**Calculated basal-plane lattice thermal conductivity at 300 K, shear modulus and effective hole mass of crystals of space group I-4m2**

Using VASP, PBEsol calculations were carried out for 8 crystals of space group I-4m2. The table holds their calculated basal-plane lattice thermal conductivity at 300 K, shear modulus and effective hole mass.

| crystal | basal-plane lattice thermal conductivity at 300 K (W/(m K)) | shear modulus (GPa) | hole mass (mₑ) |
|---|---|---|---|
| Zn2HgTe3 | 2.8 | 19.91 | 0.09 |
| Cd3SeS2 | 8.9 | 16.67 | 0.22 |
| MgZn2SeS2 | 13.6 | 26.06 | 0.41 |
| Zn3SeS2 | 19.0 | 32.11 | 0.32 |
| AlIn2AsP2 | 21.5 | 33.46 | 0.16 |
| Al2InAsP2 | 29.7 | 38.72 | 0.24 |
| Ga2InAsP2 | 33.6 | 41.60 | 0.13 |
| Al3AsP2 | 47.8 | 43.58 | 0.31 |

A higher shear modulus tended to go with a higher basal-plane lattice thermal conductivity at 300 K. Against this, Zn2HgTe3 had a higher shear modulus than Cd3SeS2 (19.91 GPa and 16.67 GPa), while its basal-plane lattice thermal conductivity at 300 K was lower (2.8 W/(m K) and 8.9 W/(m K)). The 4 crystals that contain phosphorus had a mean shear modulus of 39.34 GPa. The others had a mean of 23.69 GPa.